I calculated the degree of spin polarisation near the Fermi level, net spin moment per atom and formation energy of 9 crystals that contain bismuth with PBEsol, using VASP 6.6.1, and collected the results in the following table. These calculations did not show whether all of these crystals can actually be made, and some of them exist only on paper.

```
crystal         structure  degree of spin polarisation (%)  net moment per atom (μB)  formation energy (eV/atom)
Co2Cu3AgBi2           R3m                               32                     0.166                        0.34
VBiTe4               C2/m                               42                     0.215                       −0.10
FeBiI              Pmn2_1                               49                     0.550                        0.08
LaFe2BiO6          P4/mmm                               66                     0.564                       −1.84
LiCeBi       half-Heusler                               79                     0.421                       −0.36
Cr2BiSb3               Pm                               83                     0.670                        0.18
SmBiTe             P4/nmm                               83                     1.812                       −1.04
Ce2BiO2            I4/mmm                               89                     0.205                       −2.62
Sc2NiBiO6              R3                              100                     0.100                       −2.25
```

Co2Cu3AgBi2 came out with the highest formation energy, 0.34 eV/atom, and Ce2BiO2 with the lowest formation energy, −2.62 eV/atom. Crystals with a higher formation energy tended to have a lower degree of spin polarisation near the Fermi level. An exception to this was Cr2BiSb3: its formation energy (0.18 eV/atom) was higher than that of LaFe2BiO6 (−1.84 eV/atom), but its degree of spin polarisation near the Fermi level (83 %) was higher than that of LaFe2BiO6 (66 %). The mean formation energy was −2.24 eV/atom for the 3 crystals that contain oxygen and −0.15 eV/atom for the remaining ones.